# Computed minimum direct gap and mean nearest-neighbour distance for films that contain aluminium

For 14 films that contain aluminium, the minimum direct gap and mean nearest-neighbour distance were computed with PBE using CP2K, and the results are given in the table.

| crystal | crystal structure | film | minimum direct gap (eV) | mean nearest-neighbour distance (Å) |
|---|---|---|---|---|
| Al2AsP(11-20) | R3m | 5.9 Å | 0.4 | 2.39 |
| AlSb(110) | zinc blende | 11.0 Å | 1.2 | 2.68 |
| AlGa2SbPN(010) | – | 7 Å, Sb at the surface | 1.5 | 2.08 |
| Al2PN(11-20) | P3m1 | 6.9 Å | 1.5 | 1.97 |
| AlP(110) | zinc blende | 15.6 Å | 1.7 | 2.36 |
| AlAs(110) | zinc blende | 8.1 Å | 1.7 | 2.46 |
| ScAlGaN3(010) | Imm2 | 8.8 Å | 2.0 | 2.09 |
| AlCuS2(110) | I-42d | 7.6 Å | 2.0 | 2.24 |
| ScAlN2(11-20) | R3m | 9.8 Å | 2.0 | 1.92 |
| Al2Ge2O7(001) | C2/c | 4.6 Å | 3.3 | 1.71 |
| ScAlO3(001) | Pnma | 9.9 Å | 3.5 | 1.93 |
| AlN(001) | rock salt | 10.1 Å | 3.6 | 2.02 |
| Al3GaO6(100) | – | 12 Å, Ga at the surface | 3.7 | 1.81 |
| KAlClF3(100) | – | 7 Å, Cl at the surface | 5.1 | 1.96 |

As a rule, though with some exceptions, the mean nearest-neighbour distance is smaller for crystals whose minimum direct gap is larger. Against this tendency, the mean nearest-neighbour distance of AlCuS2(110) is larger than that of Al2PN(11-20), 2.24 Å as opposed to 1.97 Å, even though AlCuS2(110) has the larger minimum direct gap of the two (2.0 eV as opposed to 1.5 eV).